Calculated bulk modulus, Young's modulus and volume per atom for a set of crystals that contain nickel

The table below collects the bulk modulus, Young's modulus and volume per atom of 11 crystals that contain nickel, all of which were calculated at the PET-OMat-S level with UPET 0.3.1.

| crystal | structure | bulk modulus (GPa) | Young's modulus (GPa) | volume per atom (Å³) |
|---|---|---|---|---|
| NiPd3SiGe3 | Pm | 128 | 121 | 15.5 |
| AlNiRhRu | F-43m | 203 | 218 | 13.1 |
| CoNiAs2 | Pnnm | 143 | 148 | 14.0 |
| Co4Ni3Cu5 | Pmm2 | 177 | 181 | 11.2 |
| Al4Co3Ni | Im-3m | 169 | 205 | 11.7 |
| ScNi2 | cubic Laves | 143 | 169 | 13.7 |
| Ni2Ag3 | C2/m | 117 | 100 | 14.9 |
| BaNiSeO | Cmcm | 47 | 69 | 21.4 |
| MnFe2Ni3 | Pmma | 109 | 174 | 11.3 |
| ZrNi6Si3Ge3 | P-6m2 | 156 | 180 | 13.0 |
| Al2NiPt | Heusler | 171 | 118 | 13.5 |

On the whole, the volume per atom and the Young's modulus move in opposite directions: where the volume per atom is larger, the Young's modulus is usually lower. One pair that goes against it is AlNiRhRu and MnFe2Ni3. Although AlNiRhRu has the larger volume per atom, 13.1 Å³ compared with 11.3 Å³, its Young's modulus of 218 GPa is higher than the 174 GPa of MnFe2Ni3. The volume per atom spans the range from 11.2 Å³ for Co4Ni3Cu5 to 21.4 Å³ for BaNiSeO. Calculations such as these say nothing about whether all of the crystals can be made, and some remain purely hypothetical.